The following table holds calculated values. It gives the elastic constant C11 and bulk modulus for 18 crystals of space group P-62m. The calculations used PET-OMat-S in UPET. These results say nothing about whether each crystal can be made. Some are known only from calculations.

\begin{tabular}{lrr}
\hline
crystal & C11 (GPa) & bulk modulus (GPa) \\
\hline
NbCoSi & 305.2 & 199 \\
Ca3Ag3SbAs2 & 94.1 & 55 \\
PdRuSi & 258.0 & 200 \\
Mn3Ni3AsP2 & 213.3 & 128 \\
Li6CoPb2 & 54.2 & 33 \\
CuPdP & 180.1 & 143 \\
CrGaP & 216.6 & 146 \\
VPtSi & 292.4 & 175 \\
MnFeP & 298.9 & 181 \\
FeMoGe & 251.4 & 163 \\
Ni6Si2C & 310.5 & 218 \\
TiWGe & 295.0 & 185 \\
TiTaSi & 305.0 & 173 \\
Ti3W3SiGe2 & 323.1 & 190 \\
Sc3Al3Ga2Ni & 174.5 & 93 \\
LiRuP & 297.1 & 135 \\
Ti3Co3Si2Ge & 273.1 & 171 \\
GaPt2 & 239.9 & 195 \\
\hline
\end{tabular}

The bulk modulus ranges from 33 GPa for Li6CoPb2 to 218 GPa for Ni6Si2C. The table shows a tendency. The bulk modulus mostly grows with the elastic constant C11. TiTaSi and PdRuSi form an exception. TiTaSi has the higher elastic constant C11 of the two, with 305.0 GPa against 258.0 GPa. Its bulk modulus, however, is lower, with 173 GPa against 200 GPa. 7 crystals in the table contain silicon. Their mean bulk modulus is 189 GPa. The mean for the other crystals is 132 GPa.